This brief covers 7 sheets that contain magnesium. Their minimum direct gap, ionisation energy and electron affinity were calculated with r2SCAN+D3(BJ), run in VASP. The crystal structures had been relaxed beforehand with PBE+D3(BJ).

```
crystal,form,minimum direct gap (eV),ionisation energy (eV),electron affinity (eV)
MgZnH4O4,single layer,3.238,4.1,0.9
MgSn2O3,2 layers,1.894,5.1,3.8
Mg2SnBr6,2 layers,3.362,6.5,3.4
MgI2,3 layers,4.630,6.7,2.5
MgBr2,2 layers,5.552,7.7,2.2
Mg2ZnCl6,2 layers,5.744,8.4,2.7
MgCl2,2 layers,6.856,8.6,1.8
```

- The largest minimum direct gap belongs to MgCl2 and the smallest minimum direct gap to MgSn2O3.
- The ionisation energy and the minimum direct gap broadly move together: crystals with a higher ionisation energy generally have a larger minimum direct gap.
- Compare MgSn2O3 with MgZnH4O4: the ionisation energy is 5.1 eV against 4.1 eV, so higher for MgSn2O3, while the minimum direct gap of MgSn2O3 is smaller, 1.894 eV against 3.238 eV.